### Table of Debye temperature and elastic constant C44 for crystals that contain magnesium

Calculations with PBE+D3(BJ) in CP2K 2026.2 gave the Debye temperature and elastic constant C44 of 7 crystals that contain magnesium. The table shows the results.

```
crystal      structure  elastic Debye temperature (K)  C44 (GPa)
MgAuSn    half-Heusler                         197.13         22
LiMgSn    half-Heusler                         277.35         26
MgCuSn    half-Heusler                         332.28         47
Mg4ZnSe5          I4/m                         390.63         46
MgSnO3             R-3                         548.35         69
MgGeO3             R-3                         681.93         81
Mg4ZnO5           I4/m                         803.24        131
```

In most cases, a higher Debye temperature comes with a higher elastic constant C44. An exception is Mg4ZnSe5. Its Debye temperature of 390.63 K is higher than the 332.28 K of MgCuSn. Its elastic constant C44 of 46 GPa is lower than the 47 GPa of MgCuSn. The lowest Debye temperature belongs to MgAuSn (197.13 K). The highest belongs to Mg4ZnO5 (803.24 K). The mean Debye temperature is 677.84 K for the 3 crystals that contain oxygen. It is 299.35 K for the remaining ones.